### Point defects in crystals that contain titanium, defect formation energy, density of states near the Fermi level and outward shift of the neighbours

For each of 9 point defects in crystals that contain titanium, the defect formation energy, density of states near the Fermi level and outward shift of the neighbours were calculated with r2SCAN+D3(BJ)-ATM, using the unnamed code, and are entered in the table.

```
crystal	crystal structure	defect	defect formation energy (eV)	DOS within 0.4 eV of the Fermi level (states/eV per atom)	mean outward shift of neighbours (Å)
TiMoSi2C4	P3m1	Si vacancy (site 2 of 2), cell of 31 atoms	4.1	0.2	0.250
Ti3Mo3P4C2	P-3m1	P-on-C antisite, cell of 48 atoms	-0.7	0.4	0.139
TiReSi	P-62m	Re-on-Si antisite (6-fold site), cell of 27 atoms	4.0	0.3	0.079
Ti3WC4	R-3m	C vacancy (next to 3 Ti and 3 W), cell of 31 atoms	0.4	0.3	0.061
TiTaAlC	P6_3mc	Ta-on-Ti antisite, cell of 32 atoms	0.5	0.3	0.014
Zr2HfTiSi4	Pm	Hf vacancy, cell of 31 atoms	3.9	0.4	-0.076
Ti5Ge3N	P6_3/mcm	Ti vacancy (8-fold site), cell of 35 atoms	2.4	0.6	-0.077
Zr3TiTe7Se	P3m1	Ti-on-Te antisite (site 6 of 7), cell of 36 atoms	3.8	0.6	-0.079
HfTiIr2Si4	Pm	Hf vacancy, cell of 31 atoms	1.3	0.5	-0.132
```

Range of outward shift of the neighbours: from -0.132 Å for the Hf vacancy in HfTiIr2Si4 up to 0.250 Å for the Si vacancy in TiMoSi2C4. Most crystals with a larger outward shift of the neighbours have a lower density of states near the Fermi level, but the trend is not strict. The P-on-C antisite in Ti3Mo3P4C2 goes against this: its outward shift of the neighbours is larger than that of the Ta-on-Ti antisite in TiTaAlC (0.139 Å against 0.014 Å), yet its density of states near the Fermi level of 0.4 states/eV per atom is higher than the 0.3 states/eV per atom of the Ta-on-Ti antisite in TiTaAlC. For the Hf vacancy in Zr2HfTiSi4 and the Ti vacancy in Ti5Ge3N the outward shift of the neighbours is almost equal (-0.076 Å, -0.077 Å), while the density of states near the Fermi level is 0.4 states/eV per atom for the first and 0.6 states/eV per atom for the second. The 4 crystals that contain carbon have a mean outward shift of the neighbours of 0.116 Å, the others one of -0.057 Å. Defects are neutral. Energies refer to atoms exchanged with the pure elements.